# The density of states near the Fermi level and lattice parameter a of crystals of the Cu3Au type

The table lists the density of states near the Fermi level and lattice parameter a of 11 crystals of the Cu3Au type, calculated with r2SCAN in VASP 6.6.1.

```
crystal  DOS within 0.2 eV of the Fermi level (states/eV per atom)  a (Å)
V3Cu                                                          1.56  3.725
V3Pt                                                          1.52  3.811
Nb3Cu                                                         1.23  4.041
Ta3Cu                                                         1.07  4.050
NbAg3                                                         2.00  4.149
ZrCd3                                                         0.76  4.389
MgZr3                                                         1.05  4.478
Mg3Bi                                                         0.36  4.572
TlHg3                                                         0.29  4.793
NaPb3                                                         0.48  4.885
LaBi3                                                         0.54  5.008
```

As a tendency, a larger lattice parameter a goes with a lower density of states near the Fermi level. A few crystals may depart from it. The trend does not hold for NbAg3 and V3Pt. Although NbAg3 has the larger lattice parameter a, 4.149 Å compared with 3.811 Å, its density of states near the Fermi level of 2.00 states/eV per atom is higher than that of V3Pt, 1.52 states/eV per atom. A mean lattice parameter a of 3.939 Å is found for the 3 crystals that contain copper, against 4.511 Å for the remaining ones.